Crystals of four elements compared by transverse speed of sound, mean nearest-neighbour distance and Young's modulus

The table below gathers 18 crystals of four elements and gives their transverse speed of sound, mean nearest-neighbour distance and Young's modulus, all calculated with PET-OMat-S in UPET.

| crystal | structure | transverse speed of sound (km/s) | mean nearest-neighbour distance (Å) | Young's modulus (GPa) |
|---|---|---|---|---|
| Ta3Nb3C2N4 | Pmm2 | 4.2 | 2.2282 | 481.33 |
| TaVCN | Pmm2 | 4.2 | 2.1418 | 465.90 |
| Hf2TiV2N5 | Immm | 3.8 | 2.1262 | 340.02 |
| V2CrWN2 | P4mm | 3.7 | 2.0301 | 336.42 |
| Fe2CoNi4Pt | Pmmm | 3.0 | 2.4999 | 243.40 |
| ZrTiSi3Ge | C2 | 4.1 | 2.6293 | 210.82 |
| Li2AlGaO4 | C2/m | 4.4 | 1.9924 | 199.97 |
| Hf2CoNi3Si4 | P-4m2 | 2.9 | 2.3834 | 194.72 |
| Co2NiSn2S2 | C2/m | 2.6 | 2.3179 | 118.63 |
| ZrTiMo2O8 | C222 | 2.9 | 2.0014 | 112.98 |
| Ni2PtRu2Si10 | R3m | 2.3 | 2.3892 | 90.35 |
| Al2GaSb2As | Pm | 2.7 | 2.5816 | 77.32 |
| Ga5InSb5As | Cm | 2.2 | 2.6438 | 66.18 |
| Ga2In4Sb3As3 | P-4m2 | 2.1 | 2.6683 | 58.66 |
| In6Sb3As2P | P3m1 | 1.9 | 2.7259 | 51.60 |
| In4B4Sb5As3 | Pmm2 | 1.8 | 2.3911 | 49.66 |
| Sc3AlGa4S12 | R3 | 2.2 | 2.4066 | 48.19 |
| Cd6Te3Se2S | P3m1 | 1.6 | 2.7174 | 37.90 |

The transverse speed of sound and the mean nearest-neighbour distance tend to pull in opposite directions: where the transverse speed of sound is higher, the mean nearest-neighbour distance is usually smaller. The comparison between ZrTiSi3Ge and Co2NiSn2S2 breaks the pattern. The transverse speed of sound is 4.1 km/s for ZrTiSi3Ge and 2.6 km/s for Co2NiSn2S2, but the mean nearest-neighbour distance of ZrTiSi3Ge, 2.6293 Å, is larger than the 2.3179 Å found for Co2NiSn2S2.